## Work function, mean nearest-neighbour distance and surface energy of films that contain niobium

For 12 films that contain niobium, the work function, mean nearest-neighbour distance and surface energy were calculated with PBE in the unnamed code, and the results are collected in the table.

| crystal | crystal structure | film | work function (eV) | mean nearest-neighbour distance (Å) | surface energy (J/m²) |
|---|---|---|---|---|---|
| ScNb2VB4(010) | Amm2 | 5.0 Å | 3.79 | 2.03 | 3.16 |
| Nb4V2C3(110) | C2/m | 6.0 Å | 3.23 | 2.06 | 3.02 |
| NbMo2CN2(11-20) | P3m1 | 4.4 Å | 4.03 | 2.07 | 2.67 |
| NbMoN2(11-20) | P3m1 | 7.3 Å | 3.85 | 2.10 | 2.47 |
| Nb3CN2(11-20) | P-6m2 | 4.5 Å | 3.82 | 2.11 | 2.77 |
| TaNb2N3(010) | Amm2 | 8.9 Å | 4.20 | 2.16 | 2.93 |
| TaNb2P3(11-20) | P-6m2 | 8.3 Å | 4.09 | 2.49 | 2.38 |
| TiNbAl2Ru4(10-10) | R-3m | 6.3 Å | 4.20 | 2.52 | 2.69 |
| ScNbSi2(010) | Pmc2_1 | 10.4 Å | 3.71 | 2.53 | 1.91 |
| Ti5Nb(010) | Cm | 5.7 Å | 3.41 | 2.70 | 1.91 |
| NbAl5(10-10) | P6_322 | 8.7 Å | 3.92 | 2.73 | 1.70 |
| Sc2Nb2AgAu(010) | Cm | 6.1 Å | 3.64 | 2.74 | 1.40 |

Crystals with a larger mean nearest-neighbour distance tend to have a lower surface energy. One counterexample is TaNb2N3(010), whose mean nearest-neighbour distance of 2.16 Å is larger than that of NbMo2CN2(11-20) (2.07 Å), although its surface energy, 2.93 J/m², is higher than the 2.67 J/m² of NbMo2CN2(11-20).